**Calculated density of states near the Fermi level and work function of films with (10-10) faces**

For 13 films with (10-10) faces, the density of states near the Fermi level and work function were calculated with CP2K at the LDA level and are given in the table. Structural relaxation had been carried out beforehand with PBEsol.

```json
[
  {"crystal": "YSc2N3(10-10)", "crystal structure": "P-3m1", "film": "11.3 Å", "DOS within 0.2 eV of the Fermi level (states/eV per atom)": 0.27, "work function (eV)": 3.898},
  {"crystal": "Zr3CN2(10-10)", "crystal structure": "P-3m1", "film": "8.5 Å", "DOS within 0.2 eV of the Fermi level (states/eV per atom)": 0.34, "work function (eV)": 3.906},
  {"crystal": "ZrN(10-10)", "crystal structure": "NiAs type", "film": "8.2 Å", "DOS within 0.2 eV of the Fermi level (states/eV per atom)": 0.38, "work function (eV)": 3.610},
  {"crystal": "Ti3CN2(10-10)", "crystal structure": "P-3m1", "film": "10.4 Å", "DOS within 0.2 eV of the Fermi level (states/eV per atom)": 0.39, "work function (eV)": 4.060},
  {"crystal": "ZnNiSn2(10-10)", "crystal structure": "P-3m1", "film": "14.4 Å", "DOS within 0.2 eV of the Fermi level (states/eV per atom)": 0.44, "work function (eV)": 4.541},
  {"crystal": "Mg5Pb(10-10)", "crystal structure": "P-62m", "film": "19.3 Å", "DOS within 0.2 eV of the Fermi level (states/eV per atom)": 0.46, "work function (eV)": 3.594},
  {"crystal": "CrSb(10-10)", "crystal structure": "NiAs type", "film": "10.3 Å", "DOS within 0.2 eV of the Fermi level (states/eV per atom)": 0.50, "work function (eV)": 4.994},
  {"crystal": "CuSn(10-10)", "crystal structure": "NiAs type", "film": "7.1 Å", "DOS within 0.2 eV of the Fermi level (states/eV per atom)": 0.51, "work function (eV)": 4.473},
  {"crystal": "Ni2P(10-10)", "crystal structure": "P-62m", "film": "5.0 Å", "DOS within 0.2 eV of the Fermi level (states/eV per atom)": 0.57, "work function (eV)": 5.064},
  {"crystal": "Al3CoNi2(10-10)", "crystal structure": "P-3m1", "film": "14.0 Å", "DOS within 0.2 eV of the Fermi level (states/eV per atom)": 0.62, "work function (eV)": 4.520},
  {"crystal": "NiCu(10-10)", "crystal structure": "R-3m", "film": "5.7 Å", "DOS within 0.2 eV of the Fermi level (states/eV per atom)": 1.32, "work function (eV)": 5.126},
  {"crystal": "Ti(10-10)", "crystal structure": "hcp", "film": "20.1 Å", "DOS within 0.2 eV of the Fermi level (states/eV per atom)": 1.33, "work function (eV)": 3.929},
  {"crystal": "Cs5Rb2Y7(10-10)", "crystal structure": "–", "film": "8 Å, Rb at the surface", "DOS within 0.2 eV of the Fermi level (states/eV per atom)": 1.59, "work function (eV)": 2.493}
]
```

With 1.59 states/eV per atom, Cs5Rb2Y7(10-10) has the highest density of states near the Fermi level in the table, while YSc2N3(10-10) has the lowest, 0.27 states/eV per atom. The values show no clear connection between density of states near the Fermi level and work function. Although NiCu(10-10) and Ti(10-10) are close in density of states near the Fermi level, at 1.32 states/eV per atom and 1.33 states/eV per atom, their work function values of 5.126 eV and 3.929 eV are clearly different. Of the crystals in the table, 4 contain nitrogen. Their mean density of states near the Fermi level is 0.35 states/eV per atom, while that of the others is 0.82 states/eV per atom.